The table below lists density and band gap for 15 crystals that contain iodine, all calculated with optB88-vdW in VASP.

```
crystal            density (g/cm³)  band gap (eV)
CdPbI4 (P4/mmm)              5.866            0.0
Sb4PI (P4mm)                 5.753            0.0
As4PI (P4mm)                 5.081            0.0
W4PI (P4mm)                 13.236            0.0
Ta4PI (P4mm)                12.019            0.0
Cu4ICl3 (P-43m)              4.676            0.6
CuI (zinc blende)            5.668            1.1
CuI (R3m)                    5.665            1.1
AgI (P4/nmm)                 6.141            1.2
CuI (P4/nmm)                 5.876            1.5
Ca2PI (R-3m)                 3.371            1.6
CdI2 (R-3m)                  5.525            1.9
TlI (rock salt)              6.386            2.0
TlI (Cmcm)                   6.929            2.1
LiI (wurtzite)               3.416            4.4
```

The density of W4PI is highest in the table at 13.236 g/cm³, while that of Ca2PI is lowest at 3.371 g/cm³. We see no clear connection between band gap and density for these crystals.